Computed Fermi velocity, density and volume per atom across crystals that contain lithium

We report the Fermi velocity, density and volume per atom of 7 crystals that contain lithium, calculated at the rSCAN level with GPAW 26.7.0. Mean atomic masses are taken from the chemical formulas rather than from the calculations.

| crystal | structure | mean atomic mass (u) | mean Fermi velocity (×10⁵ m/s) | density (g/cm³) | volume per atom (Å³) |
|---|---|---|---|---|---|
| Li2AlRh | F-43m | 36 | 8.2 | 4.48 | 13.33 |
| LiAl2Rh | Heusler | 41 | 8.5 | 5.02 | 13.54 |
| Li2AlPt | F-43m | 59 | 9.1 | 7.15 | 13.70 |
| LiPd2Si | Heusler | 62 | 8.1 | 7.93 | 12.98 |
| LiGa2Rh | Heusler | 62 | 9.0 | 7.63 | 13.56 |
| LiIn2Rh | Heusler | 85 | 9.5 | 8.31 | 16.96 |
| LiPd2Pb | Heusler | 107 | 8.4 | 10.61 | 16.70 |

At the two ends of the Fermi velocity range sit LiIn2Rh, with 9.5 ×10⁵ m/s, and LiPd2Si, with 8.1 ×10⁵ m/s. As a general tendency, the volume per atom is larger in crystals whose Fermi velocity is higher. Compare LiGa2Rh and LiPd2Pb: the Fermi velocity is higher for LiGa2Rh (9.0 ×10⁵ m/s against 8.4 ×10⁵ m/s), while the volume per atom of LiGa2Rh is smaller (13.56 Å³ against 16.70 Å³). The series LiAl2Rh 8.5 ×10⁵ m/s, LiGa2Rh 9.0 ×10⁵ m/s, LiIn2Rh 9.5 ×10⁵ m/s shows a Fermi velocity that increases at every step down the group.